For 7 crystals of three elements, we calculated the shear modulus, mean nearest-neighbour distance and elastic constant C11 with PBE as implemented in VASP.

| crystal | shear modulus (GPa) | mean nearest-neighbour distance (Å) | C11 (GPa) |
|---|---|---|---|
| KSrI3 (P4/mbm) | 5.2 | 3.367 | 18 |
| CaZrS3 (R32) | 24.9 | 2.619 | 96 |
| Ga2InP3 (P6_3mc) | 41.3 | 2.416 | 126 |
| Ga5As2P3 (R3m) | 46.6 | 2.407 | 139 |
| AlFe2Mo (Heusler) | 62.1 | 2.530 | 258 |
| TiBeCo2 (Heusler) | 104.0 | 2.417 | 323 |
| HfTa2C3 (I4/mmm) | 212.0 | 2.242 | 558 |

The shear modulus mostly decreases as the mean nearest-neighbour distance increases, so a larger mean nearest-neighbour distance usually means a lower shear modulus. The tendency does not hold for AlFe2Mo and Ga2InP3. Although AlFe2Mo has a larger mean nearest-neighbour distance, 2.530 Å compared with 2.416 Å, its shear modulus of 62.1 GPa is higher than the 41.3 GPa of Ga2InP3. Across the table, the mean nearest-neighbour distance spans from 2.242 Å for HfTa2C3 up to 3.367 Å for KSrI3.